Using VASP with PBE, we calculated the mean nearest-neighbour distance and effective electron mass of 14 crystals of space group Cm. The table summarises these values. We should keep in mind that the mean atomic mass comes from the formula alone, not from the calculations.

```
crystal,mean nearest-neighbour distance (Å),electron mass (mₑ),mean atomic mass (u)
InB5N6,1.5462,0.45,21.1
ScAlGa2O6,1.8916,0.35,30.7
ScNb2AlO8,1.9080,1.17,32.1
ScAl3N4,1.9235,0.32,22.7
Al3Ga2InN6,1.9292,0.21,34.9
Al2Cd3SnO8,2.0017,0.21,45.6
AlGaIn4N6,2.0344,0.06,53.3
Al3GaAs3N,2.1618,0.12,48.7
La2LuY3O9,2.2859,1.15,57.6
Li2TiCu2S4,2.3241,1.40,35.2
MgZn5S6,2.3641,0.18,45.3
Al5SbAs3P3,2.4328,0.45,47.9
Mg4ZnHg3Te6Se2,2.7033,0.08,105.5
Zn2Cd2HgTe5,2.7464,0.04,119.4
```

There is a general tendency for the mean atomic mass to be higher in crystals whose mean nearest-neighbour distance is larger. Compare MgZn5S6 with AlGaIn4N6. Although the mean nearest-neighbour distance of MgZn5S6 (2.3641 Å) is larger than that of AlGaIn4N6 (2.0344 Å), the mean atomic mass of MgZn5S6 (45.3 u) is lower than that of AlGaIn4N6 (53.3 u). Likewise, Al5SbAs3P3 and La2LuY3O9 do not follow the tendency. With 2.4328 Å, the mean nearest-neighbour distance of Al5SbAs3P3 is larger than the 2.2859 Å of La2LuY3O9, but its mean atomic mass of 47.9 u is lower than the 57.6 u found for La2LuY3O9. Zn2Cd2HgTe5 has the largest mean nearest-neighbour distance of the table, 2.7464 Å. At the other end is InB5N6, with 1.5462 Å.